Values of maximum zone-centre phonon frequency without LO shift, lattice parameter c and mean nearest-neighbour distance across crystals of space group Pmn2_1 that contain phosphorus

Using VASP at the PBE level, we calculated the maximum zone-centre phonon frequency without LO shift, lattice parameter c and mean nearest-neighbour distance of 9 crystals of space group Pmn2_1 that contain phosphorus. The table summarizes the results. Mean atomic masses follow from the composition and are not outputs of the calculations.

| crystal | max. phonon at Γ, no LO shift (cm⁻¹) | c (Å) | mean atomic mass (u) | mean nearest-neighbour distance (Å) |
|---|---|---|---|---|
| In2PCl | 272 | 5.50 | 74 | 2.611 |
| Mo2AsP | 383 | 6.36 | 74 | 2.488 |
| Al3AsP2 | 441 | 5.57 | 36 | 2.397 |
| Ga2PCl | 319 | 5.09 | 51 | 2.391 |
| OsAsP | 465 | 6.09 | 99 | 2.363 |
| RuAsP | 438 | 6.08 | 69 | 2.361 |
| Al2PCl | 564 | 4.95 | 30 | 2.261 |
| FePCl | 492 | 5.44 | 41 | 2.230 |
| Li3PO4 | 1006 | 4.90 | 14 | 1.704 |

At the extremes of maximum zone-centre phonon frequency without LO shift lie Li3PO4, with 1006 cm⁻¹, and In2PCl, with 272 cm⁻¹. A larger mean nearest-neighbour distance mostly goes with a lower maximum zone-centre phonon frequency without LO shift. Mo2AsP departs from this trend: its mean nearest-neighbour distance of 2.488 Å exceeds the 2.391 Å of Ga2PCl, yet its maximum zone-centre phonon frequency without LO shift of 383 cm⁻¹ is higher than the 319 cm⁻¹ of Ga2PCl. The maximum zone-centre phonon frequency without LO shift drops steadily as one element descends its group: Al2PCl 564 cm⁻¹, Ga2PCl 319 cm⁻¹, In2PCl 272 cm⁻¹.